For 15 crystals of space group F-43m that contain oxygen, the lattice parameter a, density and band gap were calculated with LAK, using VASP 6.6.1. The results are gathered in the table below.

| crystal | a (Å) | density (g/cm³) | band gap (eV) |
|---|---|---|---|
| TiSiO4 | 7.92 | 1.9 | 4.56 |
| ZrSiO4 | 8.26 | 2.2 | 4.93 |
| SiCO4 | 6.82 | 2.2 | 5.63 |
| HfSiO4 | 8.19 | 3.3 | 4.86 |
| Mg4SiSnO8 | 8.36 | 4.2 | 4.22 |
| Na4WMoO8 | 9.05 | 4.5 | 4.93 |
| KSrZrNbO6 | 8.20 | 4.9 | 2.92 |
| KLaTiSnO6 | 8.02 | 5.7 | 3.49 |
| BaSrZrNbO6 | 8.35 | 5.8 | 0.00 |
| Zn4SiSnO8 | 8.49 | 5.8 | 2.18 |
| NaSrHfNbO6 | 8.14 | 5.9 | 3.02 |
| Cd4SiSnO8 | 9.06 | 6.5 | 1.22 |
| SrTaSbO6 | 7.90 | 6.6 | 3.83 |
| BaSrZrHfO6 | 8.37 | 6.7 | 4.11 |
| BaNaRePbO6 | 8.31 | 7.5 | 2.22 |

There is a tendency in the table for the density to be lower where the band gap is larger. We should not read too much into this tendency. For BaSrZrHfO6 the band gap is 4.11 eV and for BaSrZrNbO6 it is 0.00 eV, so BaSrZrHfO6 has the larger band gap. Its density, however, is higher, at 6.7 g/cm³ against 5.8 g/cm³.

The band gap of SiCO4, 5.63 eV, is the largest in the table, while that of BaSrZrNbO6, 0.00 eV, is the smallest. The 3 crystals that contain niobium have a mean band gap of 1.98 eV, while the others average 3.85 eV.